### Table of surface energy and mean nearest-neighbour distance for films with (001) faces that contain cobalt

All values in the table below are results of calculations with MACE-MPA-0 in MACE 0.3.16. They give the surface energy and mean nearest-neighbour distance of 15 films with (001) faces that contain cobalt.

```
crystal,crystal structure,film,surface energy (J/m²),mean nearest-neighbour distance (Å)
Co2MoB4(001),Immm,12.3 Å,2.52,1.929
CoS2(001),Pa-3,8.1 Å,0.44,2.183
CoIrSiGe(001),P2_1,4.8 Å,1.18,2.428
Co2Cu(001),C2/m,11.3 Å,1.76,2.416
Co2Cu3(001),Immm,18.9 Å,2.85,2.481
CoIrSi2(001),P2_1,4.6 Å,1.56,2.369
CoRuSiGe(001),P2_1,14.1 Å,1.79,2.345
CoB(001),Pnma,7.8 Å,2.58,1.928
CoMo2S4(001),C2/m,16.1 Å,1.70,2.288
Co(001),fcc,15.8 Å,2.61,2.455
CoNiSi4(001),C2/m,6.4 Å,1.65,2.318
AlCo(001),P2_13,4.5 Å,1.90,2.310
CoCuTe4(001),P2_1/c,9.5 Å,0.27,2.561
Co2Ni2Cu(001),Immm,18.6 Å,2.75,2.465
Co2Cu2Ag(001),C2/m,4.3 Å,2.49,2.466
```

With respect to the mean nearest-neighbour distance, the extremes are CoCuTe4(001) at 2.561 Å and CoB(001) at 1.928 Å. A relation between the mean nearest-neighbour distance and the surface energy is not apparent from these data.